## Crystals of space group P3: formation energy and mean nearest-neighbour distance

The formation energy and mean nearest-neighbour distance of 12 crystals of space group P3 were computed at the r2SCAN level with VASP. The table below collects the results.

| crystal | formation energy (eV/atom) | mean nearest-neighbour distance (Å) |
|---|---|---|
| Ta2VN3 | -1.304 | 2.0282 |
| Ta2WN3 | -0.963 | 2.0635 |
| ZrSi2GeO8 | -2.790 | 1.6530 |
| HfSi2GeO8 | -2.822 | 1.6502 |
| Ta2NbN3 | -1.378 | 2.0849 |
| Si2Sb3AsO14 | -1.686 | 1.7749 |
| WSi2GeO8 | -2.144 | 1.6497 |
| Si3GeO8 | -2.712 | 1.6181 |
| SiSn3O8 | -1.804 | 1.7976 |
| GaIn4BN6 | -0.199 | 1.8738 |
| Zr2HfW3N6 | -1.179 | 2.0981 |
| Na2SnBiAsS6 | -0.664 | 2.5196 |

Crystals with a higher formation energy mostly had a larger mean nearest-neighbour distance as well. GaIn4BN6 was an exception when compared with Ta2NbN3. Its formation energy was higher, -0.199 eV/atom against -1.378 eV/atom, and yet its mean nearest-neighbour distance was smaller, 1.8738 Å against 2.0849 Å. Na2SnBiAsS6 had the largest mean nearest-neighbour distance in the table (2.5196 Å), and Si3GeO8 had the smallest mean nearest-neighbour distance (1.6181 Å).